The band gaps of crystals of space group P4mm that contain oxygen

Calculations with G0W0@PBEsol in VASP 6.6.1 supplied the band gaps for the 12 crystals of space group P4mm that contain oxygen listed here. The atomic positions and cell shapes come from a prior relaxation at the PBE level. Unlike the other columns, the mean atomic mass was not calculated but derived from each formula.

```
crystal    mean atomic mass (u)  band gap (eV)
SnPbO3                     74.8            2.1
K2TaNbO6                   44.8            2.8
TiGeO3                     33.7            2.8
ZrTiSn2O6                  47.3            2.9
BaTiO3                     46.6            3.4
SrTiO3                     36.7            3.5
Li2TaNbO6                  38.4            3.5
ZrTiPb2O6                  64.9            3.7
Ba2TiSnO6                  53.7            3.8
Ba2ZrTiO6                  51.0            4.0
Ba2HfTiO6                  59.7            4.1
CaTiO3                     27.2            4.3
```

The largest band gap in the table belongs to CaTiO3 (4.3 eV), the smallest to SnPbO3 (2.1 eV). The band gap does not appear to follow the mean atomic mass in any recognisable way here.

The band gap decreases without interruption in the series CaTiO3 4.3 eV, SrTiO3 3.5 eV, BaTiO3 3.4 eV, in which one element descends through its group. Averaged over the 9 crystals that contain titanium, the band gap is 3.6 eV. For the remainder, the average is 2.8 eV.